Crystals of space group Amm2 that contain tin: calculated band gap and formation energy

Using VASP 6.6.1 at the r2SCAN level, the band gap and formation energy were computed for 15 crystals of space group Amm2 that contain tin, and the table below reports them.

| crystal | band gap (eV) | formation energy (eV/atom) |
|---|---|---|
| BaTi2SnO6 | 1.984 | −2.960 |
| ScTaSn2O6 | 2.703 | −2.538 |
| Ti2SnPbO6 | 1.855 | −2.528 |
| Li8SiSnO8 | 4.088 | −2.324 |
| KScSn2O6 | 2.069 | −2.197 |
| CsSnIBr2 | 0.423 | −1.377 |
| La2Zn6GeSn2 | 0.000 | −0.438 |
| Th3Co3Sn2Pb | 0.000 | −0.397 |
| Cu4Hg2GeSnSe8 | 0.000 | −0.313 |
| CdSnP2 | 0.000 | −0.087 |
| NiCu5Sn2 | 0.000 | 0.000 |
| GaCuAg5Sn | 0.000 | 0.060 |
| In2Cu3Sn | 0.000 | 0.159 |
| Si5Sn3 | 0.000 | 0.164 |
| Si3Ge2SnC2 | 0.000 | 0.406 |

For most pairs of crystals in the table, the one whose formation energy is higher has the smaller band gap. The tendency does not hold for Li8SiSnO8 and BaTi2SnO6. Here the crystal with the higher formation energy is Li8SiSnO8 (−2.324 eV/atom against −2.960 eV/atom), but the band gap of Li8SiSnO8 (4.088 eV) is larger than that of BaTi2SnO6 (1.984 eV). Looking at the formation energy column, Si3Ge2SnC2 stands at the top with 0.406 eV/atom, whereas BaTi2SnO6, at −2.960 eV/atom, has the lowest formation energy of the table.